# Calculated density of states near the Fermi level and work function for single layers

8 single layers. Columns: density of states near the Fermi level and work function. Values calculated with LDA, run in GPAW. Input structures: relaxed with PBEsol.

| crystal | DOS within 0.2 eV of the Fermi level (states/eV per atom) | work function (eV) |
|---|---|---|
| ZrSe3 | 0.1 | 5.28 |
| LaLuTe6 | 0.3 | 5.33 |
| ZrHfTaSe6 | 0.3 | 5.22 |
| ReMoSe4 | 0.4 | 4.55 |
| TaSnSe4 | 0.4 | 5.50 |
| Hf4MoSe10 | 0.5 | 5.61 |
| NbMoS4 | 0.5 | 6.31 |
| TiMoSe4 | 0.6 | 5.80 |

Of all entries, NbMoS4 has the largest work function and ReMoSe4 the smallest (6.31 eV and 4.55 eV). Where the density of states near the Fermi level is higher, the work function is mostly larger too. ReMoSe4 vs ZrSe3: the density of states near the Fermi level of ReMoSe4 is higher (0.4 states/eV per atom vs 0.1 states/eV per atom), its work function smaller (4.55 eV vs 5.28 eV). Contrary to the trend.